We calculated the net spin moment per atom, degree of spin polarisation near the Fermi level and density of states near the Fermi level for 8 crystals of space group C2/m and collected the results in the table below. The method was PBE, and the program was VASP.

```
crystal,net moment per atom (μB),degree of spin polarisation (%),DOS within 0.2 eV of the Fermi level (states/eV per atom)
Mg2FeB6,0.24,19,0.31
LaYCo4P4,0.30,0,0.45
Sc2CoRuO6,0.30,94,0.38
Ni2Pt,0.58,72,1.58
Na2CoRuO4,0.60,71,0.58
Co3Pd,1.38,74,1.05
Fe4Ni3,1.73,55,1.02
Fe2Co5,1.90,67,0.90
```

Looking down the net spin moment per atom column, we found the largest value for Fe2Co5 (1.90 μB) and the smallest for Mg2FeB6 (0.24 μB). Next we compared the net spin moment per atom with the density of states near the Fermi level. Crystals with a larger net spin moment per atom mostly had a higher density of states near the Fermi level as well, though not in every case.

Not all crystals followed this. Compared with Ni2Pt, Fe2Co5 had a larger net spin moment per atom, 1.90 μB against 0.58 μB, and still a lower density of states near the Fermi level, 0.90 states/eV per atom against 1.58 states/eV per atom. Averaged over the 3 crystals that contain iron, the net spin moment per atom was 1.29 μB. Averaged over the others, it was 0.63 μB.